The table lists the effective electron mass, band gap and effective hole mass of 8 crystals of space group R3m that contain phosphorus, calculated with LDA in CP2K. The calculations start from structures previously relaxed with PBE. The column of mean atomic mass is determined by the formula, not by the calculations.

| crystal | mean atomic mass (u) | electron mass (mₑ) | band gap (eV) | hole mass (mₑ) |
|---|---|---|---|---|
| Al5SbAs3P | 51.24 | 0.13 | 0.49 | 0.265 |
| Al2GaIn4P7 | 57.13 | 0.07 | 0.52 | 0.158 |
| Ga5As2P3 | 59.14 | 0.05 | 0.61 | 0.106 |
| Ga3InP4 | 55.99 | 0.06 | 0.62 | 0.162 |
| Ga6BiPO14 | 40.10 | 0.52 | 0.79 | 3.909 |
| Al5AsP4 | 33.37 | 0.33 | 1.26 | 0.387 |
| Al2AsP | 39.96 | 0.34 | 1.33 | 0.291 |
| Al7As5P2 | 44.67 | 0.36 | 1.44 | 0.259 |

The band gap is largest for Al7As5P2 (1.44 eV) and smallest for Al5SbAs3P (0.49 eV). A larger band gap is, in most cases, accompanied by a lower mean atomic mass. Ga5As2P3 departs from this trend. Its band gap is larger than that of Al5SbAs3P (0.61 eV against 0.49 eV), yet its mean atomic mass is higher (59.14 u against 51.24 u). The mean band gap is 0.64 eV among the 4 crystals that contain gallium and 1.13 eV among the rest.

Compared with measurement, band gaps from LDA are usually too small.